**Computed formation energy and effective electron mass for a set of crystals of space group R3m**

Using Quantum ESPRESSO with LDA, I calculated the formation energy and effective electron mass of 7 crystals of space group R3m, and these are the values. Only the mean atomic mass is not a calculated quantity here, since it follows from the formula.

```
crystal      formation energy (eV/atom)  electron mass (mₑ)  mean atomic mass (u)
Al3Ga2Sb5                        -0.138                0.04                    83
Al2Ga2In3P7                      -0.351                0.12                    54
Ga5AsP4                          -0.385                0.31                    55
Al5SbAs3P                        -0.397                0.33                    51
Al2TeSe                          -0.474                0.33                    65
Al2AsP                           -0.529                0.31                    40
ZrHfNi2Sn2                       -0.749                0.51                   104
```

The formation energy ranges from -0.749 eV/atom for ZrHfNi2Sn2 to -0.138 eV/atom for Al3Ga2Sb5. Most crystals with a higher formation energy have a smaller effective electron mass. Al5SbAs3P and Al2AsP go against this. Al5SbAs3P has the higher formation energy of the two (-0.397 eV/atom against -0.529 eV/atom), but its effective electron mass of 0.33 mₑ is larger than the 0.31 mₑ of Al2AsP. Taking the 3 crystals that contain gallium separately, I get a mean formation energy of -0.291 eV/atom. The other crystals average -0.537 eV/atom.